# Table of volume per atom and density for crystals that contain lithium

For 9 crystals that contain lithium I calculated the volume per atom and density with BLYP+D3(BJ), using VASP 6.6.1. The results are in the table below. The mean atomic mass needs no calculation and follows directly from each formula.

```
crystal      structure  mean atomic mass (u)  volume per atom (Å³)  density (g/cm³)
LiF          CsCl type                  13.0                   7.6             2.83
LiNO3             R-3c                  13.8                   9.4             2.43
LiCl         rock salt                  21.2                  15.5             2.27
Li3Rh            Fm-3m                  30.9                  11.3             4.53
Li2Se     antifluorite                  31.0                  15.7             3.27
NaLiZnS2          P3m1                  31.9                  17.1             3.10
Li3Sn            Fm-3m                  34.9                  15.0             3.86
LiIn             Fd-3m                  60.9                  18.5             5.46
LiInPt           P-6m2                 105.6                  15.6            11.24
```

Sorting by volume per atom puts the crystals roughly, but not exactly, in order of rising mean atomic mass. Li2Se does not fit the trend. Compared with Li3Sn, its volume per atom is larger (15.7 Å³ against 15.0 Å³), while its mean atomic mass is lower (31.0 u against 34.9 u). A further case is NaLiZnS2 compared with LiInPt. Its volume per atom is larger (17.1 Å³ versus 15.6 Å³), and still the mean atomic mass comes out lower for NaLiZnS2, at 31.9 u against 105.6 u for LiInPt.